We calculated the volume per atom, band gap and density of 8 crystals of two elements with r2SCAN as implemented in the unnamed plane-wave code, and the table that follows reports the values obtained.

```
crystal             volume per atom (Å³)  band gap (eV)  density (g/cm³)
HgBr2 (rutile)                      32.8            1.2             6.09
SnSe (P4mm)                         27.3            0.3             6.02
CaSe (NiAs type)                    26.5            2.7             3.73
BaO (NiAs type)                     20.5            2.9             6.20
Al3Cu (Cu3Au type)                  14.7            0.0             4.08
AlRu (CsCl type)                    13.3            0.0             8.01
Ti4H3 (P-42m)                       11.1            0.0             4.16
SiO2 (fluorite)                      7.7            2.7             4.30
```

Across this table, the band gap and the volume per atom show no clear relation to each other.